Calculated maximum zone-centre phonon frequency without LO shift and effective hole mass of crystals that contain carbon

In this table you will find 10 crystals that contain carbon. I computed their maximum zone-centre phonon frequency without LO shift and effective hole mass with PBE, running the unnamed code.

```
crystal          max. phonon at Γ, no LO shift (cm⁻¹)  hole mass (mₑ)
LiC (Immm)                                    1882.94            1.87
GeSnC14 (P-4m2)                               1186.25            0.37
SnC7 (P-43m)                                  1153.18            0.37
GeC2O6 (C2)                                   1113.34            2.06
Si4PbC5 (R3m)                                  906.33            0.61
Si4GeC5 (R3m)                                  898.62            0.58
Al2CS (R3m)                                    717.61            0.48
Si10GeC (Cm)                                   664.20            0.24
SnC (P6_3mc)                                   630.99            0.19
SnC (R3m)                                      629.36            0.18
```

The maximum zone-centre phonon frequency without LO shift ranges from 629.36 cm⁻¹ for SnC (R3m) up to 1882.94 cm⁻¹ for LiC. As a rough rule, the larger the effective hole mass, the higher the maximum zone-centre phonon frequency without LO shift, with some exceptions. Compare Si4PbC5 and GeSnC14. The effective hole mass is 0.61 mₑ for Si4PbC5 and 0.37 mₑ for GeSnC14, the maximum zone-centre phonon frequency without LO shift 906.33 cm⁻¹ and 1186.25 cm⁻¹. Here the crystal with the larger effective hole mass has the lower maximum zone-centre phonon frequency without LO shift, contrary to the trend. Here is another case that does not fit. Compared with SnC7, Si4GeC5 has the larger effective hole mass, 0.58 mₑ against 0.37 mₑ, and still its maximum zone-centre phonon frequency without LO shift is lower: 898.62 cm⁻¹ as opposed to 1153.18 cm⁻¹.